The table summarizes PW91 results from GPAW for the volume per atom and density of 11 crystals that contain phosphorus. Unlike the other columns, the mean atomic mass comes from the formula alone rather than from the calculations.

```
crystal	volume per atom (Å³)	mean atomic mass (u)	density (g/cm³)
BaPbPI (Pmm2)	48.68	125.6	4.284
In2AsP (P3m1)	27.81	83.9	5.008
AlIn3As3P (Amm2)	26.95	78.4	4.831
Ga2SbP (Pmc2_1)	25.21	73.0	4.812
AlGaSbP (Pmm2)	25.16	62.4	4.116
Al3InAs3P (Amm2)	24.11	56.4	3.887
Al4As3P (Amm2)	22.81	45.5	3.310
AlGaInP3 (P3m1)	22.70	50.7	3.712
AlGaAsP (I2_12_12_1)	22.31	50.7	3.770
Mg2PbP2 (P-4m2)	22.27	63.6	4.740
GaP (WC type)	18.14	50.3	4.610
```

The largest volume per atom in the table belongs to BaPbPI (48.68 Å³), and the smallest to GaP (18.14 Å³). The volume per atom and the mean atomic mass tend to rise together, with a larger volume per atom generally accompanied by a higher mean atomic mass. Not every crystal follows this pattern. Compare Al4As3P and Mg2PbP2, whose volume per atom values are 22.81 Å³ and 22.27 Å³, respectively. Although the volume per atom of Al4As3P is larger, its mean atomic mass (45.5 u) is lower than that of Mg2PbP2 (63.6 u). With PW91, volumes are usually a little too large, and the densities a little too low as a result.